Elastic constant C11 and elastic constant C13 in crystals of two elements, calculated values

This table covers 7 crystals of two elements. It shows the elastic constant C11 and elastic constant C13 of each. The values were computed with BLYP, using SIESTA.

```
crystal	C11 (GPa)	C13 (GPa)
Si3N4 (P6_3/m)	390.89	88.3
WO3 (P6/mmm)	362.54	32.2
CoRu (NiAs type)	376.11	130.4
HfIr (P4/mmm)	179.53	197.0
WO3 (P4/nmm)	317.73	75.0
AlN (wurtzite)	365.74	78.3
VIr (P4/mmm)	413.38	187.8
```

The elastic constant C11 does not follow the elastic constant C13 in any clear way here. The elastic constant C11 ranges from 179.53 GPa to 413.38 GPa. The low end is HfIr. The high end is VIr.